### Crystals of space group C2/m: formation energy and mean nearest-neighbour distance

Calculated formation energy and mean nearest-neighbour distance for 18 crystals of space group C2/m follow. Method: PBEsol, program: Quantum ESPRESSO.

```
crystal      formation energy (eV/atom)  mean nearest-neighbour distance (Å)
Al4GeO8                         −2.7765                                 1.80
Ti3NbO8                         −3.0170                                 1.97
Hf3GeO8                         −3.0718                                 1.97
Hf2W2N5                         −1.1438                                 2.10
CrMo5N6                         −0.6297                                 2.10
AlGaInN3                        −0.3724                                 2.11
TiNbN2                          −1.5953                                 2.11
Zr2Ti2NbN5                      −1.7860                                 2.14
LaSc6GaN8                       −1.6383                                 2.15
YSc2GaN4                        −1.4602                                 2.21
Hf8C3N3                         −1.2767                                 2.23
Zr5Hf2N7                        −1.9728                                 2.25
Cu2P2Se7                         0.0989                                 2.29
TaVSe5                          −0.1756                                 2.36
Fe2CoNi3Pd2                     −0.0104                                 2.54
Cu3Pt                           −0.0981                                 2.54
MgVSe2                          −0.8062                                 2.63
W3Mo2                           −0.0061                                 2.72
```

Mean nearest-neighbour distance is largest for W3Mo2, at 2.72 Å, and smallest for Al4GeO8, at 1.80 Å. In most pairs of crystals, the one with the larger mean nearest-neighbour distance also has the higher formation energy. Zr5Hf2N7 and CrMo5N6 go against this tendency. Zr5Hf2N7 has the larger mean nearest-neighbour distance (2.25 Å against 2.10 Å), yet its formation energy is lower: −1.9728 eV/atom against −0.6297 eV/atom. The same break in the trend shows for LaSc6GaN8 and Hf2W2N5. The mean nearest-neighbour distance of LaSc6GaN8 is larger, 2.15 Å against 2.10 Å, while its formation energy (−1.6383 eV/atom) is lower than that of Hf2W2N5 (−1.1438 eV/atom).